### Table of point defects in crystals that contain indium with maximum shift of a host atom, defect formation energy and maximum gap near the Fermi level

Below are maximum shift of a host atom, defect formation energy and maximum gap near the Fermi level for 15 point defects in crystals that contain indium. All numbers come from our own r2SCAN+rVV10 calculations in the unnamed plane-wave code.

```json
[
  {"crystal": "AlIn2As2P", "crystal structure": "Imm2", "defect": "As-on-Al antisite, cell of 30 atoms", "max. shift of a host atom (Å)": 0.29, "defect formation energy (eV)": 2.5, "max. gap near the Fermi level (eV)": 0.862},
  {"crystal": "Y3Sc4InN8", "crystal structure": "Pmmm", "defect": "Y-on-Sc antisite, cell of 32 atoms", "max. shift of a host atom (Å)": 0.08, "defect formation energy (eV)": 0.2, "max. gap near the Fermi level (eV)": 0.641},
  {"crystal": "ScAlGaInO6", "crystal structure": "R3", "defect": "Al-on-Sc antisite, cell of 40 atoms", "max. shift of a host atom (Å)": 0.18, "defect formation energy (eV)": 1.8, "max. gap near the Fermi level (eV)": 3.772},
  {"crystal": "Al3InP4", "crystal structure": "I-42m", "defect": "In-on-Al antisite (site 2 of 2), cell of 32 atoms", "max. shift of a host atom (Å)": 0.14, "defect formation energy (eV)": 0.9, "max. gap near the Fermi level (eV)": 1.878},
  {"crystal": "Sc3Al3GaIn4BN12", "crystal structure": "P3", "defect": "Li interstitial, cell of 25 atoms", "max. shift of a host atom (Å)": 0.23, "defect formation energy (eV)": 1.2, "max. gap near the Fermi level (eV)": 1.257},
  {"crystal": "AlInP2", "crystal structure": "P-4m2", "defect": "P interstitial, cell of 33 atoms", "max. shift of a host atom (Å)": 1.09, "defect formation energy (eV)": 3.7, "max. gap near the Fermi level (eV)": 1.236},
  {"crystal": "Sc3Ga2InN6", "crystal structure": "Cm", "defect": "Ga vacancy (site 2 of 2), cell of 23 atoms", "max. shift of a host atom (Å)": 0.19, "defect formation energy (eV)": 6.5, "max. gap near the Fermi level (eV)": 1.918},
  {"crystal": "YScInN3", "crystal structure": "I4mm", "defect": "N vacancy (next to 1 In, 4 Sc and 1 Y), cell of 29 atoms", "max. shift of a host atom (Å)": 0.45, "defect formation energy (eV)": 3.2, "max. gap near the Fermi level (eV)": 0.873},
  {"crystal": "AlIn3N4", "crystal structure": "P-43m", "defect": "Al-on-In antisite, cell of 32 atoms", "max. shift of a host atom (Å)": 0.21, "defect formation energy (eV)": -2.7, "max. gap near the Fermi level (eV)": 0.902},
  {"crystal": "GaInTeSe", "crystal structure": "–", "defect": "In vacancy, sheet, cell of 35 atoms", "max. shift of a host atom (Å)": 1.52, "defect formation energy (eV)": 2.6, "max. gap near the Fermi level (eV)": 0.512},
  {"crystal": "Ga3In2N5", "crystal structure": "R3m", "defect": "N vacancy (site 5 of 5), cell of 29 atoms", "max. shift of a host atom (Å)": 0.14, "defect formation energy (eV)": 3.8, "max. gap near the Fermi level (eV)": 0.902},
  {"crystal": "Al4In3As7", "crystal structure": "R3m", "defect": "H interstitial, cell of 43 atoms", "max. shift of a host atom (Å)": 0.56, "defect formation energy (eV)": 1.6, "max. gap near the Fermi level (eV)": 1.226},
  {"crystal": "In2O3", "crystal structure": "Pbcn", "defect": "O vacancy (site 1 of 2), cell of 39 atoms", "max. shift of a host atom (Å)": 0.19, "defect formation energy (eV)": 4.4, "max. gap near the Fermi level (eV)": 1.281},
  {"crystal": "ScInSiGeO7", "crystal structure": "P1", "defect": "H interstitial, cell of 34 atoms", "max. shift of a host atom (Å)": 0.75, "defect formation energy (eV)": 1.7, "max. gap near the Fermi level (eV)": 3.674},
  {"crystal": "Sc2InN3", "crystal structure": "P-3m1", "defect": "Li interstitial, cell of 49 atoms", "max. shift of a host atom (Å)": 0.30, "defect formation energy (eV)": 2.6, "max. gap near the Fermi level (eV)": 1.079}
]
```

We find no clear link between the defect formation energy and the maximum shift of a host atom for these crystals. Averaged over the 7 crystals that contain nitrogen, the maximum shift of a host atom is 0.23 Å, against 0.59 Å for the rest. We treat the defects as neutral and take their energies for atoms exchanged with the pure elements.